Mean nearest-neighbour distance, density and density of states near the Fermi level for crystals that contain mercury

This table gives the mean nearest-neighbour distance, density and density of states near the Fermi level of 11 crystals that contain mercury. The values come from PBEsol calculations run in SIESTA 5.4.2.

| crystal | mean nearest-neighbour distance (Å) | density (g/cm³) | DOS within 0.2 eV of the Fermi level (states/eV per atom) |
|---|---|---|---|
| Ca2HgH6 (I4/mmm) | 2.07 | 4.85 | 0.07 |
| Cd2Hg2SeO3 (P4/mmm) | 2.30 | 9.63 | 0.12 |
| MgHg3O4 (Cmmm) | 2.24 | 11.00 | 0.17 |
| AgHgH3 (cubic perovskite) | 2.07 | 9.28 | 0.20 |
| HgSnTeSe (Pmm2) | 2.87 | 7.94 | 0.21 |
| Ba2FeHgO4 (P4/mmm) | 2.20 | 7.22 | 0.21 |
| Cu2HgPbSeS3 (Cm) | 2.37 | 6.44 | 0.29 |
| CsHg4As3 (P4/mmm) | 2.89 | 9.30 | 0.31 |
| NiHgF3 (cubic perovskite) | 2.14 | 8.55 | 0.49 |
| CaHgBi (half-Heusler) | 3.09 | 8.22 | 0.64 |
| YHg (CsCl type) | 3.13 | 10.15 | 1.12 |

- The mean nearest-neighbour distance and the density of states near the Fermi level tend to rise together. Where the mean nearest-neighbour distance is larger, the density of states near the Fermi level is mostly higher too.
- HgSnTeSe and NiHgF3 go against this tendency. HgSnTeSe has the larger mean nearest-neighbour distance of the two (2.87 Å against 2.14 Å). Yet its density of states near the Fermi level is lower (0.21 states/eV per atom against 0.49 states/eV per atom).
- Cd2Hg2SeO3 is a further exception. Its mean nearest-neighbour distance is larger than that of AgHgH3, at 2.30 Å against 2.07 Å. Its density of states near the Fermi level is nevertheless lower, at 0.12 states/eV per atom against 0.20 states/eV per atom.
- CaHgBi and YHg agree closely in mean nearest-neighbour distance, with 3.09 Å and 3.13 Å. They differ clearly in density of states near the Fermi level, with 0.64 states/eV per atom and 1.12 states/eV per atom.
- The density of states near the Fermi level ranges from 0.07 states/eV per atom for Ca2HgH6 to 1.12 states/eV per atom for YHg.

Whether all of these crystals can be produced is not settled by these calculations. Some are known only as computed structures.